Below are densities for 13 crystals of space group C2/m that contain nitrogen, as obtained from calculations with PBEsol in VASP. Mean atomic mass is given for reference and is fixed by the formula of each crystal.

```json
[
  {"crystal": "ZrHf2CN2", "density (g/cm³)": 11.4, "mean atomic mass (u)": 81.4},
  {"crystal": "Y6ScInN8", "density (g/cm³)": 6.1, "mean atomic mass (u)": 50.3},
  {"crystal": "Ti2VCN2", "density (g/cm³)": 5.6, "mean atomic mass (u)": 31.1},
  {"crystal": "La5AsN4", "density (g/cm³)": 6.7, "mean atomic mass (u)": 82.5},
  {"crystal": "Sc3In2N5", "density (g/cm³)": 6.1, "mean atomic mass (u)": 43.5},
  {"crystal": "HfTiN2", "density (g/cm³)": 10.1, "mean atomic mass (u)": 63.6},
  {"crystal": "Sr2ZrHfN4", "density (g/cm³)": 7.4, "mean atomic mass (u)": 62.6},
  {"crystal": "KNa2N9", "density (g/cm³)": 1.8, "mean atomic mass (u)": 17.6},
  {"crystal": "Zr5TiN6", "density (g/cm³)": 7.1, "mean atomic mass (u)": 49.0},
  {"crystal": "Sb4N3F3", "density (g/cm³)": 6.3, "mean atomic mass (u)": 58.6},
  {"crystal": "Zr2HfMoN4", "density (g/cm³)": 9.5, "mean atomic mass (u)": 64.1},
  {"crystal": "NbNO", "density (g/cm³)": 5.1, "mean atomic mass (u)": 41.0},
  {"crystal": "Ti5MoN6", "density (g/cm³)": 6.2, "mean atomic mass (u)": 34.9}
]
```

ZrHf2CN2 has the highest density, at 11.4 g/cm³. KNa2N9 has the lowest, at 1.8 g/cm³. Mean atomic mass and density tend to move together here. Crystals with a higher mean atomic mass mostly show a higher density. The tendency does not hold for La5AsN4 compared with HfTiN2. With mean atomic mass values of 82.5 u and 63.6 u, their densities are 6.7 g/cm³ and 10.1 g/cm³, so the density of La5AsN4 is lower. Density is mean atomic mass over volume per atom. For La5AsN4 the volume per atom is 20.37 Å³, for HfTiN2 it is 10.43 Å³. That gap is large enough that La5AsN4 is less dense despite its heavier atoms. The comparison of Sb4N3F3 with Zr5TiN6 runs against the tendency too: mean atomic mass is 58.6 u for Sb4N3F3 and 49.0 u for Zr5TiN6, so Sb4N3F3 has the higher mean atomic mass, but density is 6.3 g/cm³ for Sb4N3F3 and 7.1 g/cm³ for Zr5TiN6, which makes it lower for Sb4N3F3. Its heavier atoms would make Sb4N3F3 denser than Zr5TiN6 if both packed equally tightly. They do not: the volume per atom of Sb4N3F3 is 15.34 Å³, that of Zr5TiN6 11.45 Å³, and this is what makes Sb4N3F3 the less dense crystal. ZrHf2CN2 and La5AsN4 have nearly the same mean atomic mass (81.4 u and 82.5 u) but clearly different densities (11.4 g/cm³ and 6.7 g/cm³). Whether each of these crystals can actually be made is not established by calculations of this kind, and some are known only on paper.